# Films with (010) faces that contain phosphorus: surface energy, electron affinity and minimum direct gap

The table below gives the calculated surface energy, electron affinity and minimum direct gap of 6 films with (010) faces that contain phosphorus, obtained with LDA in Quantum ESPRESSO.

```
crystal           crystal structure    film  surface energy (J/m²)  electron affinity (eV)  minimum direct gap (eV)
Al2In2As3P(010)                  Cm   4.1 Å                   0.63                   3.933                    1.874
Al2Ga3P5(010)                    Cm   3.8 Å                   0.85                   4.044                    2.049
AlIn2As2P(010)                   Cm   8.3 Å                   0.75                   4.225                    1.296
Ga2In3As2P3(010)               Imm2   8.1 Å                   0.76                   4.285                    0.993
In3As2P(010)                   Imm2  12.7 Å                   0.65                   4.385                    0.716
GaIn2AsP2(010)                 Imm2   6.1 Å                   0.87                   4.762                    0.733
```

At the top end, Al2Ga3P5(010) reaches a minimum direct gap of 2.049 eV, and at the bottom end In3As2P(010) has 0.716 eV. On the whole, the minimum direct gap is smaller where the electron affinity is larger.

Not every pair fits. Al2Ga3P5(010) has an electron affinity of 4.044 eV and Al2In2As3P(010) one of 3.933 eV, yet the minimum direct gap of Al2Ga3P5(010) (2.049 eV) is larger than that of Al2In2As3P(010) (1.874 eV). The mean minimum direct gap is 1.740 eV for the 3 crystals that contain aluminium and 0.814 eV for the others.